We calculated the substitution energy, change in volume per atom and distance to the site's neighbours of 8 point defects in crystals that contain antimony with r2SCAN+rVV10, running the calculations in the unnamed plane-wave code. The table gathers the results.

| crystal | crystal structure | defect | substitution energy (eV) | change in volume (%) | mean distance to neighbours (Å) |
|---|---|---|---|---|---|
| Sb2Te3 | R-3m | Ni-doped, cell of 35 atoms | 0.6 | -2.60 | 2.787 |
| MgTiNi2Sb2 | I-42d | Co-doped, cell of 24 atoms | 0.7 | -0.10 | 2.553 |
| InGe2SbTe5 | P3m1 | Bi-doped, cell of 36 atoms | 0.7 | 0.16 | 3.102 |
| NaCdSb | Pnma | Ga-doped, cell of 24 atoms | 0.6 | -0.77 | 2.825 |
| ScGeSbTe4 | R3m | Mg-doped, cell of 28 atoms | -2.1 | -0.87 | 2.997 |
| Bi3SbSe3 | P2_1/m | As-doped, cell of 28 atoms | 0.8 | 1.37 | 2.908 |
| Ge2BiSbTe5 | R3m | Hf-doped, cell of 36 atoms | -1.2 | -0.57 | 2.915 |
| ScGaInSb3 | I4mm | Hg-doped, cell of 30 atoms | 0.6 | -0.46 | 2.994 |

Start by finding the ends of the range. As-doped Bi3SbSe3 has the highest substitution energy in the table, 0.8 eV, and Mg-doped ScGeSbTe4 has the lowest substitution energy, -2.1 eV. There is a tendency here, though not a strict law. A higher substitution energy generally goes with a larger change in volume per atom. Ni-doped Sb2Te3 and Hf-doped Ge2BiSbTe5 run against this tendency. Ni-doped Sb2Te3 has the higher substitution energy of the two (0.6 eV and -1.2 eV), while its change in volume per atom is smaller (-2.60 % and -0.57 %). If we take only the crystals that contain germanium, there are 3 of them, and their mean substitution energy is -0.9 eV. The remaining ones come to 0.7 eV. Each defect is neutral, and its energy is for atoms exchanged with the pure elements.